Calculated energy above the bulk, layer spacing and mean nearest-neighbour distance of sheets that contain sulfur

Here are 8 sheets that contain sulfur with their energy above the bulk, layer spacing and mean nearest-neighbour distance, all calculated with PET-MAD-S 1.6+D3(BJ) in UPET 0.3.1.

| crystal | form | energy above the bulk (J/m²) | layer spacing (Å) | mean nearest-neighbour distance (Å) |
|---|---|---|---|---|
| WTeS | 4 layers | 0.52 | 6.62 | 2.5194 |
| MgAu2SiS4 | 2 layers | 0.42 | 6.98 | 2.2251 |
| GeSeS | 4 layers | 0.37 | 5.99 | 2.4678 |
| ZrS2 | 2 layers | 0.37 | 5.78 | 2.5674 |
| ZrSeS | 5 layers | 0.36 | 5.95 | 2.6075 |
| GaTlS2 | 2 layers | 0.35 | 7.90 | 2.4723 |
| GeS2 | 3 layers | 0.31 | 5.54 | 2.2341 |
| AlGa2In3Se3S3 | 2 layers | 0.30 | 7.93 | 2.4800 |

AlGa2In3Se3S3 has the lowest energy above the bulk, 0.30 J/m², and WTeS the highest, 0.52 J/m². Between the layer spacing and the energy above the bulk, this table shows no clear relation.